This table gathers calculated elastic constant C13, elastic constant C12 and lattice parameter a for 12 crystals of space group R3c. The calculations were done in SevenNet with SevenNet-0+D3(BJ).

```json
[
  {"crystal": "HfCdO3", "C13 (GPa)": 120.02, "C12 (GPa)": 148.4, "a (Å)": 5.57},
  {"crystal": "ZrCdO3", "C13 (GPa)": 116.80, "C12 (GPa)": 145.0, "a (Å)": 5.61},
  {"crystal": "ScAlO3", "C13 (GPa)": 114.70, "C12 (GPa)": 169.3, "a (Å)": 5.08},
  {"crystal": "MgTiO3", "C13 (GPa)": 100.86, "C12 (GPa)": 126.8, "a (Å)": 5.08},
  {"crystal": "AlInO3", "C13 (GPa)": 94.27, "C12 (GPa)": 149.3, "a (Å)": 5.17},
  {"crystal": "CdTiO3", "C13 (GPa)": 79.90, "C12 (GPa)": 133.6, "a (Å)": 5.38},
  {"crystal": "NaNbO3", "C13 (GPa)": 70.87, "C12 (GPa)": 78.1, "a (Å)": 5.52},
  {"crystal": "LiNbO3", "C13 (GPa)": 67.24, "C12 (GPa)": 65.9, "a (Å)": 5.16},
  {"crystal": "NaVS3", "C13 (GPa)": 41.64, "C12 (GPa)": 68.2, "a (Å)": 6.42},
  {"crystal": "NaNbS3", "C13 (GPa)": 38.04, "C12 (GPa)": 47.3, "a (Å)": 6.58},
  {"crystal": "NaTaS3", "C13 (GPa)": 34.27, "C12 (GPa)": 50.5, "a (Å)": 6.56},
  {"crystal": "NaSbS3", "C13 (GPa)": 33.18, "C12 (GPa)": 49.4, "a (Å)": 6.86}
]
```

ScAlO3 has the highest elastic constant C12 here, 169.3 GPa, while NaNbS3 has the lowest elastic constant C12, 47.3 GPa. Crystals with a higher elastic constant C13 mostly have a higher elastic constant C12 as well. Not every pair fits. HfCdO3 has an elastic constant C13 of 120.02 GPa and ScAlO3 one of 114.70 GPa, so the elastic constant C13 of HfCdO3 is higher, but the elastic constant C12 of HfCdO3 is lower: 148.4 GPa, compared with 169.3 GPa for ScAlO3. Along NaVS3 68.2 GPa, NaNbS3 47.3 GPa, NaTaS3 50.5 GPa, where a single element moves down its group, the elastic constant C12 follows no steady direction.